## Formation energy, net spin moment per atom and volume per atom of crystals of space group P-6

The table lists formation energy, net spin moment per atom and volume per atom for 15 crystals of space group P-6, calculated with PBE+U in VASP. Atomic masses were taken from the formulas. They are not calculation output.

| crystal | formation energy (eV/atom) | net moment per atom (μB) | mean atomic mass (u) | volume per atom (Å³) |
|---|---|---|---|---|
| Eu7Cl2F12 | -3.96 | 2.33 | 65 | 16.91 |
| Gd2Fe3Cu9Sb7 | -0.06 | 1.02 | 91 | 18.10 |
| Gd2Co12P7 | -0.79 | 0.91 | 59 | 12.10 |
| BaSr2Cr6O12 | -2.54 | 0.86 | 39 | 11.80 |
| Eu2Co12P7 | -0.66 | 0.84 | 58 | 12.28 |
| Gd2Ir12Sb7 | -0.14 | 0.67 | 165 | 19.01 |
| Eu2Os12As7 | 0.13 | 0.64 | 148 | 16.38 |
| Eu2Co12Si7 | -0.43 | 0.54 | 58 | 12.88 |
| EuPb6Br2F12 | -2.69 | 0.33 | 85 | 18.50 |
| Eu2Mn12P7 | -0.57 | 0.20 | 56 | 13.18 |
| SrInCoO4 | -1.99 | 0.19 | 46 | 12.74 |
| Eu2Mn9Ru3As7 | -0.27 | 0.17 | 77 | 15.00 |
| Eu2Co3Ni9As7 | -0.43 | 0.00 | 73 | 14.12 |
| BaCa2V6O12 | -2.76 | 0.00 | 34 | 11.64 |
| Gd2Ni12As7 | -0.52 | 0.00 | 73 | 13.94 |

Crystals with a larger volume per atom mostly have a higher mean atomic mass as well. An exception: Eu2Mn12P7 has a larger volume per atom than Gd2Co12P7 (13.18 Å³, 12.10 Å³), while its mean atomic mass of 56 u is lower than the 59 u of Gd2Co12P7.